Calculated effective hole mass and volume per atom for 14 crystals that contain bromine. Method: PBEsol. Code: VASP.

```
crystal	structure	hole mass (mₑ)	volume per atom (Å³)
LaB2BrO4	P-1	1.556	13.82
Cs2Pb2I3Br2Cl	Fmmm	0.133	43.63
Th2Pb2IBr11	P1	0.668	36.71
Na6BrClO2	Fm-3m	1.480	18.42
MgBrF	P6_3/mmc	1.558	22.97
Cs2Sn2Br3Cl3	Pmm2	0.045	35.92
Bi2IBrO2	Pmn2_1	1.540	23.23
Cs3I2Br	P4/mmm	1.020	43.36
Ca2I3Br	C2/m	0.804	38.00
Cs2Pb2Br5Cl	I4/mmm	0.141	39.59
Cs2Pb2Br3Cl3	P4mm	0.325	38.33
LaYBr6	P-6	0.822	28.95
K3IBr2	P-6m2	1.231	37.89
Cs2Ga2Br3Cl3	Fmm2	0.551	30.10
```

Where the volume per atom is larger, the effective hole mass is mostly smaller. Cs3I2Br is an exception with respect to Cs2Sn2Br3Cl3. Its volume per atom is larger (43.36 Å³ against 35.92 Å³), but its effective hole mass is larger (1.020 mₑ against 0.045 mₑ). The volume per atom of Cs2Pb2I3Br2Cl is the largest here, 43.63 Å³. That of LaB2BrO4 is the smallest, 13.82 Å³.